**The minimum direct gap, ionisation energy and electron affinity of films that contain sulfur**

For this exercise, the minimum direct gap, ionisation energy and electron affinity of 14 films that contain sulfur were calculated with r2SCAN, using the unnamed code, and collected in the table below. The structures used here had first been relaxed with a different method, PBEsol.

```
crystal           crystal structure                    film  minimum direct gap (eV)  ionisation energy (eV)  electron affinity (eV)
Pb4TeSe2S(110)                 P4mm                   9.2 Å                    0.749                     4.4                   3.689
Pb5TeSeS3(11-20)                R3m                   8.6 Å                    1.471                     4.8                   3.362
In2CuAgS4(100)                  I-4                   5.6 Å                    1.144                     5.2                   4.172
ZrS2(001)                    P2_1/c                  15.6 Å                    1.363                     5.6                   4.413
ZnHgSeS(11-20)                  R3m                  16.3 Å                    1.158                     5.9                   4.697
Zn2CdHgS4(11-20)               P3m1                   9.8 Å                    1.980                     6.0                   4.035
AlAgS2(11-20)                  P3m1                   8.7 Å                    1.884                     6.0                   4.144
Zn3Hg2S5(11-20)                 R3m                   7.8 Å                    1.831                     6.1                   4.286
Zn5Te2S3(100)                    C2                   4.5 Å                    2.536                     6.2                   3.664
Zn2Sn2SO5(001)                    –  12 Å, S at the surface                    0.686                     6.2                   5.559
ZnS(11-20)                      R3m                   5.7 Å                    3.198                     6.4                   3.237
MgCdSeS(11-20)                 P3m1                   6.3 Å                    2.940                     6.4                   3.455
ZnGa2S4(101)                  I-42m                   9.3 Å                    2.549                     6.6                   4.009
Hf2SO3(001)                       –  10 Å, S at the surface                    3.243                     7.3                   4.190
```

The table showed a tendency for the minimum direct gap to be larger in crystals whose ionisation energy was higher. This did not hold for Zn2Sn2SO5(001) and Pb5TeSeS3(11-20). Although the ionisation energy was higher for Zn2Sn2SO5(001) (6.2 eV) than for Pb5TeSeS3(11-20) (4.8 eV), the minimum direct gap of Zn2Sn2SO5(001) (0.686 eV) was smaller than that of Pb5TeSeS3(11-20) (1.471 eV). For Zn3Hg2S5(11-20) and Zn2Sn2SO5(001), the ionisation energy hardly differed (6.1 eV against 6.2 eV), yet the minimum direct gap was 1.831 eV for the first and 0.686 eV for the second.